# Crystals of space group Fm-3m that contain nickel: volume per atom and formation energy

Here we give the volume per atom and formation energy of 12 crystals of space group Fm-3m that contain nickel. The values come from PBE calculations in VASP 6.6.1. The mean atomic mass needs no calculation. The formula fixes it.

```
crystal       volume per atom (Å³)  formation energy (eV/atom)  mean atomic mass (u)
Dy3Sc8Ni4                     20.9                      -0.180                    72
Hf6Ga16Ni7                    15.2                      -0.450                    90
Zr6Ni16Ge7                    13.6                      -0.598                    69
Zr6Ni16SiAs6                  13.5                      -0.623                    68
Hf6Ni16Ge7                    13.4                      -0.588                    87
Ti6Ni16Ge7                    12.7                      -0.488                    60
V6Ni7Si16                     12.4                      -0.216                    40
Ta6Ni16Si7                    12.2                      -0.604                    77
Zr3Ni20B6                     10.5                      -0.434                    52
Ni21B6Sb2                     10.2                      -0.261                    53
Zn3Ni20B6                      9.9                      -0.279                    49
Sc2MnNi20C6                    9.9                      -0.034                    48
```

The volume per atom shows no steady trend along Ti6Ni16Ge7 12.7 Å³, Zr6Ni16Ge7 13.6 Å³, Hf6Ni16Ge7 13.4 Å³, even though only one element changes down a group. The mean atomic mass and the volume per atom tend to rise together. A higher mean atomic mass usually comes with a larger volume per atom. Among the departures from this tendency is Ta6Ni16Si7. Its mean atomic mass of 77 u exceeds the 68 u of Zr6Ni16SiAs6, whereas its volume per atom (12.2 Å³) is smaller than the 13.5 Å³ found for Zr6Ni16SiAs6. The same happens with Ni21B6Sb2 and V6Ni7Si16. Here Ni21B6Sb2 has the higher mean atomic mass (53 u, while V6Ni7Si16 has 40 u). Still, Ni21B6Sb2 has the smaller volume per atom: 10.2 Å³ against 12.4 Å³. Group the crystals that contain boron. There are 3 of them, with a mean volume per atom of 10.2 Å³. The others average 13.8 Å³.